The table reports density, maximum zone-centre phonon frequency without LO shift and volume per atom for 19 crystals that contain carbon. These values were not measured but calculated, with PET-MAD-S 1.6 in UPET.

| crystal | structure | density (g/cm³) | max. phonon at Γ, no LO shift (cm⁻¹) | volume per atom (Å³) |
|---|---|---|---|---|
| BaPd2TeC | P4mm | 7.6 | 349.00 | 21.4 |
| Lu3AlC | Pm-3m | 9.1 | 438.24 | 20.7 |
| Zr2Si3Ge4C | R3m | 5.2 | 740.63 | 18.3 |
| GePb3C6 | Cm | 7.5 | 1272.36 | 17.0 |
| Zr2SiC | Pmm2 | 5.5 | 401.59 | 16.9 |
| Ga2InAg3C3 | P-62m | 7.0 | 696.70 | 16.1 |
| Si5Sn3C6 | R3m | 4.6 | 1093.58 | 14.7 |
| Hf3W2C5 | I-4m2 | 11.0 | 723.33 | 14.5 |
| TiNbC | P3m1 | 6.2 | 603.23 | 13.6 |
| Ti4ZnGeC2 | P-6m2 | 5.5 | 637.95 | 13.4 |
| WMoC | P2_12_12 | 13.0 | 691.38 | 12.4 |
| HfSiC2 | Pm | 7.7 | 899.54 | 12.4 |
| TiAlMo2C2 | P6_3/mmc | 6.6 | 646.76 | 12.2 |
| HfTa5C6 | P-3m1 | 14.1 | 649.63 | 11.3 |
| MgNi3C | Pm-3m | 6.5 | 600.47 | 10.8 |
| TaWCN | Cm | 15.2 | 609.97 | 10.7 |
| TiWCN | Cm | 10.6 | 692.85 | 10.1 |
| Ti2W3CN4 | P3m1 | 11.8 | 665.67 | 10.0 |
| Ti4CN3 | Pm-3m | 5.2 | 569.43 | 9.7 |

Values of the maximum zone-centre phonon frequency without LO shift range from 349.00 cm⁻¹ for BaPd2TeC to 1272.36 cm⁻¹ for GePb3C6. The maximum zone-centre phonon frequency without LO shift and the density do not appear to be related in any systematic way here.